**Comparing crystals of space group Pmn2_1 that contain silicon by formation energy and lattice parameter a**

Using PW91 in SIESTA, we calculated the formation energy and lattice parameter a of 6 crystals of space group Pmn2_1 that contain silicon, and the results are collected in the table below. The mean atomic mass needs no calculation of this kind, as it follows from the formula alone.

```
crystal  formation energy (eV/atom)  mean atomic mass (u)  a (Å)
ZrTiSi2                     -0.8312                 48.82   3.73
Ni2SiGe                     -0.3428                 54.53   3.33
CoAuSi2                     -0.0578                 78.02   3.51
Pd2SiGe                     -0.4501                 78.39   3.45
Ir2SiGe                     -0.4233                121.29   3.42
Pt2SiGe                     -0.5209                122.72   3.65
```

Where the formation energy is higher, the lattice parameter a is usually smaller. The comparison of CoAuSi2 with Ir2SiGe goes against the trend. With -0.0578 eV/atom to -0.4233 eV/atom, CoAuSi2 has the higher formation energy, but with 3.51 Å to 3.42 Å, its lattice parameter a is the larger of the two.

No crystal in the table has a lattice parameter a above that of ZrTiSi2, which comes to 3.73 Å, and none falls below that of Ni2SiGe, at 3.33 Å. Moving one element down its group, the lattice parameter a rises at every step: Ni2SiGe 3.33 Å, Pd2SiGe 3.45 Å, Pt2SiGe 3.65 Å.